# Table of density of states near the Fermi level and surface energy for films with (010) faces

This table contains calculated values of the density of states near the Fermi level and surface energy for 8 films with (010) faces. The calculations were made with PBEsol in GPAW.

| crystal | crystal structure | film | DOS within 0.2 eV of the Fermi level (states/eV per atom) | surface energy (J/m²) |
|---|---|---|---|---|
| GaAlSb2(010) | Cm | 5.5 Å | 0.4 | 0.3 |
| PdSi(010) | Pnma | 5.1 Å | 0.4 | 1.5 |
| NiPdSiGe(010) | P2_1/m | 5.2 Å | 0.4 | 1.6 |
| TaWC2(010) | C2/m | 4.7 Å | 0.5 | 3.2 |
| PdIrSi2(010) | Pmn2_1 | 10.8 Å | 0.5 | 2.4 |
| W3Si5Ge(010) | Cm | 6.8 Å | 0.7 | 2.4 |
| Zr2GaSb(010) | Amm2 | 7.7 Å | 0.9 | 1.9 |
| Fe3Co(010) | Cmmm | 4.0 Å | 1.0 | 2.7 |

The surface energy ranges from 0.3 J/m² for GaAlSb2(010) to 3.2 J/m² for TaWC2(010). The surface energy mostly increases along with the density of states near the Fermi level. This does not hold for Zr2GaSb(010) and TaWC2(010). The density of states near the Fermi level of Zr2GaSb(010) is higher, 0.9 states/eV per atom against 0.5 states/eV per atom, while its surface energy is lower, 1.9 J/m² against 3.2 J/m².